Each row of the table below is one of 10 sheets that contain selenium. The columns give the band gap and electron affinity, which we calculated with LDA in SIESTA. We did not relax the structures in this step. They had already been relaxed with PBE+D3(BJ).

| crystal | form | band gap (eV) | electron affinity (eV) |
|---|---|---|---|
| Sb2Se3 | 2 layers | 0.712 | 4.49 |
| Bi2Se3 | 3 layers | 0.361 | 5.48 |
| ZrSe2 | 2 layers | 0.257 | 5.55 |
| MoSe2 | 3 layers | 0.938 | 4.39 |
| HfSe2 | turned 180°, Se over Hf | 0.438 | 5.95 |
| WSe2 | 2 layers | 1.288 | 4.07 |
| InSe | 4 layers | 1.183 | 4.46 |
| ZrHfSe4 | 3 layers | 0.223 | 5.46 |
| InSb2Se4Br | 2 layers | 1.123 | 4.63 |
| WMoSe4 | 4 layers | 0.909 | 4.37 |

Next we compared the band gap with the electron affinity. Crystals with a larger band gap mostly had a smaller electron affinity, though not in every case. Not all crystals followed this. Compared with ZrHfSe4, HfSe2 had a larger band gap, 0.438 eV against 0.223 eV, and still a larger electron affinity, 5.95 eV against 5.46 eV.